Results for films that contain hafnium, density of states near the Fermi level and work function

This log entry collects the density of states near the Fermi level and work function of 15 films that contain hafnium, calculated at the PBE level in Quantum ESPRESSO 7.5. Structures were relaxed beforehand with PBEsol.

```
crystal          crystal structure                     film  DOS within 0.2 eV of the Fermi level (states/eV per atom)  work function (eV)
HfTiN(010)                  Pmn2_1                   10.3 Å                                                      0.909                3.67
ZrHfCN(11-20)                 P3m1                    9.6 Å                                                      0.440                3.55
HfN(001)                 rock salt                   18.0 Å                                                      0.296                2.21
ZrHfN2(11-20)                P-6m2                    9.4 Å                                                      0.508                3.85
Zr2HfNi3(010)                    –  15 Å, Hf at the surface                                                      0.829                3.89
HfTiSi2(010)                Pmn2_1                    6.6 Å                                                      0.508                2.91
HfTiSi4(010)                  Amm2                    7.2 Å                                                      0.656                4.49
HfTiN2(110)                 P4/mmm                    6.6 Å                                                      0.427                2.41
Hf2TiC3(001)                  Immm                   19.1 Å                                                      0.242                3.41
Hf2Ti3Si10(001)                  –  11 Å, Hf at the surface                                                      0.462                3.52
ZrHfSi2(100)                Pmn2_1                    7.5 Å                                                      0.451                3.55
HfTaC2(110)                 P4/mmm                   11.3 Å                                                      0.312                3.39
HfPtSi2(010)                Pmc2_1                   20.4 Å                                                      0.536                3.43
HfTa3(010)                    Cmmm                    9.5 Å                                                      1.545                4.42
HfTa2C3(110)                     –   9 Å, Hf at the surface                                                      0.378                3.37
```

Crystals with a higher density of states near the Fermi level tend to have a larger work function as well, though not in every case. Not every pair follows the tendency. The density of states near the Fermi level of HfTiN2(110) is higher than that of Hf2TiC3(001) (0.427 states/eV per atom versus 0.242 states/eV per atom), while its work function of 2.41 eV is smaller than the 3.41 eV of Hf2TiC3(001).